Crystals that contain germanium, elastic constant C13 and formation energy

Below are elastic constant C13 and formation energy for 7 crystals that contain germanium. The values were computed with PET-OMAD-S, using UPET 0.3.1.

```
crystal              C13 (GPa)  formation energy (eV/atom)
Zr2Ge2SeS (P4mm)            67                      -1.203
MgGeN2 (R-3m)               36                      -0.520
Ti3SiGe2 (P6_3/mmc)        106                      -0.488
SrZnCuGe2 (I-4m2)           47                      -0.420
SiGe3Sn2N8 (R-3m)           57                      -0.219
Ge2Pb (P-3m1)               28                       0.204
Ge7Pb5 (P3)                 28                       0.242
```

Formation energy ranges from -1.203 eV/atom for Zr2Ge2SeS to 0.242 eV/atom for Ge7Pb5. The table shows a tendency toward a lower elastic constant C13 in crystals with a higher formation energy. Against the tendency: formation energy -0.219 eV/atom for SiGe3Sn2N8 and -0.520 eV/atom for MgGeN2, elastic constant C13 57 GPa and 36 GPa. The elastic constant C13 of SiGe3Sn2N8 is thus higher despite its higher formation energy.